I ran PBEsol calculations in VASP for 13 crystals of four elements. The table gives the resulting formation energy and maximum atomic spin moment for each of them.

```
crystal               formation energy (eV/atom)  max. spin moment of an atom (μB)
MnCoCu2O4 (I-4m2)                          −0.84                              3.57
Li7Mn4RhO12 (C2)                           −1.88                              3.50
TiMnCo4Si2 (P4/nmm)                        −0.61                              3.05
Fe3CoNi5Pt3 (Pmm2)                         −0.15                              2.93
FeCu2SiTe4 (Fmm2)                           0.03                              2.86
Sr2MnGeO6 (P-3m1)                          −2.29                              2.69
Li4NiRu3O8 (R-3m)                          −1.34                              1.54
La2TiNiO6 (Fm-3m)                          −2.90                              1.50
Ba3Sr3Mn2N6 (P-6)                          −0.79                              1.06
SrCaRu2O6 (P4_2/mcm)                       −1.89                              1.03
K3NaCuCl6 (R-3m)                           −1.52                              0.51
TiNb2Co7Mo3 (R3m)                          −0.17                              0.47
VSbSe2O2 (Cmmm)                            −0.99                              0.23
```

The largest maximum atomic spin moment in the table belongs to MnCoCu2O4 (3.57 μB), the smallest to VSbSe2O2 (0.23 μB). Among these crystals, knowing the maximum atomic spin moment tells me little about the formation energy. I split the table into the 5 crystals that contain manganese and the remaining ones. Their mean maximum atomic spin moments are 2.77 μB and 1.38 μB.